# Density of states near the Fermi level and maximum shift of a host atom of carbon interstitials

Listed here are 7 carbon interstitials with their density of states near the Fermi level and maximum shift of a host atom, all calculated at the PBEsol level using GPAW.

| crystal | crystal structure | defect | DOS within 0.4 eV of the Fermi level (states/eV per atom) | max. shift of a host atom (Å) |
|---|---|---|---|---|
| Nb2SnC | P6_3/mmc | C interstitial, cell of 33 atoms | 0.504 | 0.210 |
| Zr2Al | I4/mcm | C interstitial, −0.8% biaxial strain in the (001) plane, cell of 25 atoms | 0.962 | 0.211 |
| SrRh2 | cubic Laves | C interstitial, cell of 25 atoms | 1.031 | 0.212 |
| YSc3B8 | P6/mmm | C interstitial, cell of 25 atoms | 0.287 | 0.445 |
| Li3Ga2 | R-3m | C interstitial, cell of 36 atoms | 0.209 | 0.468 |
| Ge3C | P6_3mc | C interstitial, cell of 33 atoms | 0.235 | 0.671 |
| SiGeC | Imm2 | C interstitial, cell of 31 atoms | 0.161 | 0.693 |

In most cases a crystal with a higher density of states near the Fermi level has a smaller maximum shift of a host atom. Not every pair fits. The C interstitial in SrRh2 has a density of states near the Fermi level of 1.031 states/eV per atom and the C interstitial in Nb2SnC one of 0.504 states/eV per atom, yet the maximum shift of a host atom of the C interstitial in SrRh2 (0.212 Å) is larger than that of the C interstitial in Nb2SnC (0.210 Å).